The values in the table are computed ones: the bulk modulus, lattice parameter c and Debye temperature of 6 crystals of space group P-3, from PET-MAD-S 1.6 runs in UPET.

```
crystal      bulk modulus (GPa)   c (Å)  elastic Debye temperature (K)
Cs3BiAs2F18                  16  8.0228                          174.5
Tl2SnAs2S6                   30  7.3835                          191.0
Cs3Bi2AsF18                  14  8.1254                          149.9
HfTl2As2S6                   31  7.3349                          184.7
TiTl2As2S6                   31  7.2871                          203.5
Ta4CN                       252  9.7881                          403.6
```

Among these crystals, Cs3Bi2AsF18 has the lowest Debye temperature, 149.9 K, while Ta4CN has the highest Debye temperature, 403.6 K. There is a tendency in the table: a higher Debye temperature mostly comes with a higher bulk modulus. Compare Tl2SnAs2S6 with HfTl2As2S6. Although Tl2SnAs2S6 has a higher Debye temperature (191.0 K versus 184.7 K), its bulk modulus is lower (30 GPa versus 31 GPa).

These results do not establish that all of the crystals can be made. Some of them have so far existed only on paper.